For 11 crystals that contain lithium, the table gives the minimum direct gap and effective electron mass obtained from LDA calculations in SIESTA. Relaxation of the crystal structures had been done beforehand with PBEsol.

| crystal | structure | minimum direct gap (eV) | electron mass (mₑ) |
|---|---|---|---|
| Li2AlGaO4 | C2/m | 5.003 | 0.48 |
| CaLi2PbO4 | I-42m | 1.720 | 0.55 |
| NaLiAsPN4 | I-4 | 4.144 | 0.56 |
| Li3AgH8N4 | I-4 | 2.084 | 0.51 |
| Li2BiSbO6 | R3 | 1.740 | 0.44 |
| Li3TlH8N4 | I-4 | 1.588 | 1.24 |
| Li2NbBiO6 | R3 | 1.556 | 0.63 |
| Li2GaInO4 | C2/m | 3.039 | 0.36 |
| KLiO2 | P6_3/mmc | 2.671 | 0.87 |
| Li6AsPO8 | P23 | 4.331 | 0.63 |
| Li3TaNb2O9 | Cmmm | 1.915 | 0.39 |

No clear link between the minimum direct gap and the effective electron mass appears among these crystals. Of all entries, Li3TlH8N4 shows the largest effective electron mass and Li2GaInO4 the smallest, with 1.24 mₑ and 0.36 mₑ respectively. The 3 crystals that contain nitrogen have a mean effective electron mass of 0.77 mₑ, the others one of 0.54 mₑ.